For 14 crystals of space group P4/mmm, mean nearest-neighbour distance and formation energy were calculated with MACE-MPA-0 using MACE and are tabulated below. Whether all of these crystals can be made does not follow from the calculations. Some are known only on paper.

| crystal | mean nearest-neighbour distance (Å) | formation energy (eV/atom) |
|---|---|---|
| LaPbB12 | 1.8898 | -0.24 |
| La2YAl3O9 | 2.0385 | -3.42 |
| CaTi2ZnO6 | 2.0902 | -2.63 |
| InAu2N | 2.2230 | 0.68 |
| HfMoN2 | 2.2303 | -1.03 |
| In3IO4 | 2.3301 | -1.27 |
| Mn3Zn4Re | 2.6065 | 0.14 |
| WMoSi4 | 2.6096 | -0.44 |
| TiAl2Ru3 | 2.6199 | -0.73 |
| Al5Cu | 2.7261 | -0.06 |
| FeAuPd6 | 2.7449 | -0.08 |
| ScZrCu2 | 2.8117 | -0.19 |
| Li6BiSb | 2.8646 | -0.59 |
| Rb6IClO2 | 3.0013 | -1.35 |

The formation energy does not follow the mean nearest-neighbour distance in any clear way here. The mean nearest-neighbour distance ranges from 1.8898 Å for LaPbB12 to 3.0013 Å for Rb6IClO2. With mean nearest-neighbour distance values of 2.2230 Å and 2.2303 Å, InAu2N and HfMoN2 are close, yet their formation energy differs clearly: 0.68 eV/atom against -1.03 eV/atom.